The table below lists the maximum atomic spin moment and gap between filled and empty levels of 10 point defects in crystals that contain magnesium, calculated with HSE06 in VASP. Before these calculations, the structures had been relaxed with PBEsol.

| crystal | crystal structure | defect | max. spin moment of an atom (μB) | gap between filled and empty levels (eV) |
|---|---|---|---|---|
| MgZnO2 | Pmn2_1 | 25% N, +1% biaxial strain in the (001) plane | 0.583 | 0.0 |
| Mg6Te2SeS3 | Pmm2 | Mg vacancy (site 2 of 6), cell of 23 atoms | 0.236 | 0.0 |
| Mg2SiGeN4 | P2_1 | Al-doped, cell of 32 atoms | 0.275 | 0.0 |
| MgSiO3 | Cmcm | Ga-doped, cell of 30 atoms | 0.120 | 0.0 |
| Mg2Zn3O5 | R3m | Zn vacancy (site 3 of 3), cell of 29 atoms | 0.405 | 0.1 |
| MgSiN2 | I-42d | 12.5% Al | 0.105 | 0.1 |
| MgSe | wurtzite | Cu interstitial, cell of 37 atoms | 0.132 | 0.3 |
| MgZnCd2O4 | P3m1 | Zn vacancy, cell of 31 atoms | 0.466 | 0.4 |
| Mg6ZnO7 | C2/m | Mg vacancy (site 3 of 3), cell of 41 atoms | 0.395 | 0.8 |
| Mg4TeSe3 | Cm | 8.33% Sb, −1.5% biaxial strain in the (001) plane | 0.315 | 0.9 |

Sorting by the gap between filled and empty levels does not put the maximum atomic spin moment in any recognisable order here. If we take only the 3 crystals that contain silicon, the mean gap between filled and empty levels is 0.0 eV, compared with 0.4 eV for the remaining ones.